Crystals of space group I4/mmm that contain ruthenium: density of states near the Fermi level, lattice parameter a and density

The table gives calculated values of the density of states near the Fermi level, lattice parameter a and density for 6 crystals of space group I4/mmm that contain ruthenium. The calculations were done in VASP with MS2.

```
crystal,DOS within 0.2 eV of the Fermi level (states/eV per atom),a (Å),density (g/cm³)
ThRu2Sn2,0.46,4.4855,10.6
ThRu2Ge2,0.45,4.2535,10.8
ThRu2Pb2,0.49,4.5409,12.7
Al2CoRu,0.31,4.1067,7.2
ThGa2Ru2,0.42,4.3899,10.7
ThRu2Si2,0.47,4.1839,9.6
```

Of the crystals in the table, ThRu2Pb2 has the largest lattice parameter a, at 4.5409 Å, and Al2CoRu has the smallest lattice parameter a, at 4.1067 Å. The density and the lattice parameter a seem to follow each other: in most cases, a crystal with a higher density also has a larger lattice parameter a. ThRu2Ge2 and ThRu2Sn2 go against this tendency. ThRu2Ge2 has the higher density of the two (10.8 g/cm³ against 10.6 g/cm³), but its lattice parameter a (4.2535 Å) is smaller than that of ThRu2Sn2 (4.4855 Å).